### Calculated minimum direct gaps of crystals that contain sulfur

Using B3LYP as implemented in VASP, we computed the minimum direct gaps of 8 crystals that contain sulfur. The table below summarizes these values. The calculations start from structures that had already been relaxed with rev-vdW-DF2. The mean atomic mass in the table is not a calculated result, but follows directly from the chemical formula.

```
crystal    structure  mean atomic mass (u)  minimum direct gap (eV)
ZnSnS2          R-3m                 62.05                    2.030
MgSnS2         P-6m2                 51.78                    0.909
CdS           P3_221                 72.23                    2.446
ZnSnS2         P-6m2                 62.05                    1.476
CdSnS2         P-6m2                 73.81                    1.539
ZnS           P6_222                 48.72                    3.136
As4Te3S3          Cm                 77.87                    1.354
BePb4Se4S       I4mm                118.58                    1.688
```

No clear connection between the mean atomic mass and the minimum direct gap emerges from these values. The values of the minimum direct gap span from 0.909 eV, found for MgSnS2, to 3.136 eV, found for ZnS.